For 13 crystals of four elements, the table gives the mean nearest-neighbour distance and minimum direct gap, as calculated with SG4 in VASP 6.6.1. The mean atomic mass follows directly from the formula and was not calculated.

```
crystal      structure  mean nearest-neighbour distance (Å)  minimum direct gap (eV)  mean atomic mass (u)
Zn2GaAgTe4       I-42m                               2.6403                    0.790                   102
Ba2HfSe2S2      I4/mmm                               2.7221                    0.474                    96
Al2CuAgTe4         I-4                               2.5991                    1.101                    92
AlAuSeS     I2_12_12_1                               2.3397                    0.785                    84
Ga3CuP2Te2       P-4m2                               2.4289                    0.294                    74
InCu2BSe4          I-4                               2.2230                    0.606                    71
Zr2Hf2SeS7          Cm                               2.5390                    0.210                    70
MgCu2GeSe4         I-4                               2.4071                    0.190                    67
Cd2Ge2AsP3          C2                               2.3922                    0.619                    67
AlAgSeS     I2_12_12_1                               2.3554                    1.521                    61
AlCuSeS     I2_12_12_1                               2.2989                    1.318                    50
Ga3CuP2S2        P-4m2                               2.3072                    0.754                    50
MgZnCd2O4         Amm2                               2.0350                    0.359                    47
```

The largest minimum direct gap belongs to AlAgSeS, at 1.521 eV. The smallest belongs to MgCu2GeSe4, at 0.190 eV. The minimum direct gap does not follow the mean nearest-neighbour distance in any clear way. In the series AlCuSeS 1.318 eV, AlAgSeS 1.521 eV, AlAuSeS 0.785 eV, one element moves down its group, but the minimum direct gap neither rises nor falls throughout. Though AlCuSeS and Ga3CuP2S2 differ little in mean nearest-neighbour distance (2.2989 Å against 2.3072 Å), their minimum direct gaps differ clearly (1.318 eV against 0.754 eV). The 4 crystals that contain aluminium have a mean minimum direct gap of 1.181 eV, the others one of 0.477 eV.

The calculations say nothing about whether every one of these crystals can be made. Some have only been described on paper.